# Poisson's ratio, lattice parameter a and formation energy of crystals of the CsCl type that contain gold

This table covers 10 crystals of the CsCl type that contain gold. For each, the Poisson's ratio, lattice parameter a and formation energy were computed with PBEsol. VASP was used.

```
crystal,Poisson's ratio,a (Å),formation energy (eV/atom)
LuAu,0.335,3.47,-0.86
MgAu,0.341,3.26,-0.61
YAu,0.348,3.55,-0.87
BeAu,0.355,2.93,-0.18
MnAu,0.377,3.14,0.08
LaAu,0.391,3.71,-0.74
AuPd,0.404,3.16,-0.06
ZnAu,0.420,3.13,-0.22
AuPt,0.426,3.17,0.13
AuSn,0.470,3.48,-0.05
```

In most cases, a higher Poisson's ratio goes with a higher formation energy. Exceptions may occur. One exception is ZnAu compared with MnAu: ZnAu has the higher Poisson's ratio of the two (0.420 against 0.377), yet its formation energy is lower (−0.22 eV/atom against 0.08 eV/atom). At the top of the range in formation energy stands AuPt, with 0.13 eV/atom. At the bottom stands YAu, with −0.87 eV/atom.